Using CP2K, the electron affinity, mean nearest-neighbour distance and ionisation energy of 14 films that contain phosphorus were calculated with PBE. The results are set out in the table below.

```
crystal         crystal structure                    film  electron affinity (eV)  mean nearest-neighbour distance (Å)  ionisation energy (eV)
In3SbAsP(010)                Imm2                   8.9 Å                     4.1                                2.660                    4.65
GaInSbP(11-20)                R3m                   8.6 Å                     3.9                                2.542                    4.76
Al3AsP2(100)                    –  8 Å, As at the surface                     4.2                                2.364                    5.54
Pb2PF(11-20)                 R-3m                   8.3 Å                     3.6                                2.532                    4.01
Al2GaP2N(100)               I-4m2                   5.5 Å                     4.7                                2.117                    4.87
YPbPSe(110)                P4/mmm                   8.9 Å                     3.3                                2.850                    3.54
Al6SbAsP4(100)                  –  8 Å, Sb at the surface                     4.2                                2.373                    5.41
In2PN(110)                      –   8 Å, N at the surface                     4.5                                2.285                    4.79
InBP2(11-20)                  R3m                   5.4 Å                     4.2                                2.090                    4.24
In2SbP(110)                     –  8 Å, Sb at the surface                     3.6                                2.600                    4.08
BP(110)               zinc blende                  14.4 Å                     5.1                                1.943                    5.60
Li4PCl(11-20)                R-3m                  10.5 Å                     2.8                                2.404                    4.09
Ga2AsP(11-20)                 R3m                   6.0 Å                     4.8                                2.403                    5.23
AlP(110)              zinc blende                   7.8 Å                     4.3                                2.348                    5.79
```

The mean nearest-neighbour distance ranges from 1.943 Å for BP(110) to 2.850 Å for YPbPSe(110). As a rule, though not always, the crystals whose electron affinity is larger are those whose mean nearest-neighbour distance is smaller. An exception is Ga2AsP(11-20): its electron affinity is larger than that of InBP2(11-20) (4.8 eV against 4.2 eV), yet its mean nearest-neighbour distance is larger (2.403 Å against 2.090 Å).